**Longitudinal speed of sound and transverse speed of sound of crystals of space group I4_1md**

This entry recorded the longitudinal speed of sound and transverse speed of sound of 13 crystals of space group I4_1md. All values were calculated at the PBEsol level with VASP.

| crystal | longitudinal speed of sound (km/s) | transverse speed of sound (km/s) |
|---|---|---|
| SrPdTe | 3.735 | 1.85 |
| YAlGe | 5.487 | 3.15 |
| Ga2TeSe2 | 2.996 | 1.79 |
| CaPdTe | 3.827 | 1.69 |
| WGeO4 | 5.257 | 3.41 |
| MoP | 7.341 | 4.03 |
| TaN | 6.899 | 4.22 |
| TiMoN | 6.619 | 3.54 |
| NbN | 9.005 | 5.46 |
| Al2TeS2 | 4.084 | 2.47 |
| WAs | 5.026 | 2.55 |
| HfTiO4 | 7.163 | 3.85 |
| BaPdTe | 3.598 | 1.86 |

Crystals with a higher longitudinal speed of sound tended to have a higher transverse speed of sound as well. Not every crystal followed this tendency. CaPdTe, with a longitudinal speed of sound of 3.827 km/s, had a higher longitudinal speed of sound than BaPdTe (3.598 km/s), yet its transverse speed of sound of 1.69 km/s was lower than the 1.86 km/s of BaPdTe. Where a single element was replaced by the one below it in its group, the longitudinal speed of sound decreased each time (CaPdTe 3.827 km/s, SrPdTe 3.735 km/s, BaPdTe 3.598 km/s). Averaged over the 5 crystals that contain tellurium, the longitudinal speed of sound was 3.648 km/s, and over the rest 6.600 km/s. No crystal in the table exceeded NbN in longitudinal speed of sound, which came to 9.005 km/s, and none fell below Ga2TeSe2, at 2.996 km/s.